## Point defects in crystals that contain sulfur: change in volume per atom and distance to the site's neighbours

Here we give calculated change in volume per atom and distance to the site's neighbours for 12 point defects in crystals that contain sulfur. All values come from rev-vdW-DF2 runs in VASP.

```
crystal      crystal structure                      defect  change in volume (%)  mean distance to neighbours (Å)
Ge3SnSe3S                   Pm                    16.7% Sb                 1.544                           2.8882
WMoTe3S                   P3m1  Al-doped, cell of 24 atoms                 2.060                           2.7990
Mo4Te2Se3S3               P3m1                    8.33% Sb                 2.561                           2.6610
PtSeS                    P-3m1  In-doped, cell of 24 atoms                 0.923                           2.6573
TaWTeS3                   P3m1  Sb-doped, cell of 24 atoms                 3.155                           2.6509
Ga2SeS                     R3m  Sb-doped, cell of 28 atoms                 1.839                           2.6186
W4Se5S3                   P3m1                    16.7% As                 0.372                           2.5790
Ga2In2Te3S                P3m1                      25% Mg                −1.429                           2.5704
W2TeS3                    P3m1  Cl-doped, cell of 24 atoms                 0.387                           2.5495
TiSn2Se2S4                P3m1                    12.5% Al                −1.327                           2.5215
WMoSeS3                   P3m1  Ta-doped, cell of 24 atoms                 0.351                           2.4506
NbInTl4S6                   Cm                     8.33% P                −0.641                           2.3526
```

In this set, the distance to the site's neighbours is largest for Ge3SnSe3S with 16.7% Sb (2.8882 Å) and smallest for NbInTl4S6 with 8.33% P (2.3526 Å). Broadly, a larger distance to the site's neighbours goes with a larger change in volume per atom in this set. Despite a distance to the site's neighbours of 2.8882 Å, larger than the 2.6509 Å of Sb-doped TaWTeS3, Ge3SnSe3S with 16.7% Sb has a change in volume per atom of 1.544 %, which is smaller than the 3.155 % of Sb-doped TaWTeS3. The distance to the site's neighbours of In-doped PtSeS is 2.6573 Å and that of Sb-doped TaWTeS3 is 2.6509 Å, nearly equal, but the changes in volume per atom differ clearly, 0.923 % versus 3.155 %.